**Table of calculated formation energy and volume per atom for crystals of four elements**

Calculations with MACE-MPA-0+D3(BJ), carried out in MACE 0.3.16, provided the formation energy and volume per atom of the 12 crystals of four elements given in the table.

| crystal | structure | formation energy (eV/atom) | volume per atom (Å³) |
|---|---|---|---|
| KLaSn2O6 | Fm-3m | -2.29 | 13.445 |
| Mg3ZnSi4N8 | P1 | -1.26 | 10.541 |
| LuScTa2O8 | P2 | -3.46 | 12.088 |
| Al7Ga2InP10 | Pm | -0.50 | 20.719 |
| Y2SnPbO6 | R32 | -2.46 | 15.430 |
| Sr2CaZr2O7 | I4mm | -3.34 | 14.883 |
| Zn2GePb2O8 | C2/m | -1.30 | 13.398 |
| Sr3CaNb2O9 | P-3m1 | -3.09 | 14.419 |
| LaNbPb2O6 | Amm2 | -2.35 | 17.789 |
| Ac4BrCl3O4 | I4mm | -3.34 | 20.864 |
| NbCu3Te2S2 | Cmm2 | -0.39 | 22.482 |
| Ba2YTaO6 | Fm-3m | -3.40 | 15.325 |

With -0.39 eV/atom, NbCu3Te2S2 has the highest formation energy of all crystals in the table, whereas the formation energy of LuScTa2O8 is lowest, at -3.46 eV/atom. The formation energy does not follow the volume per atom in any clear way for these crystals. When the crystals are divided according to whether they contain oxygen, the mean formation energy is -2.78 eV/atom for the 9 that do and -0.72 eV/atom for those that do not.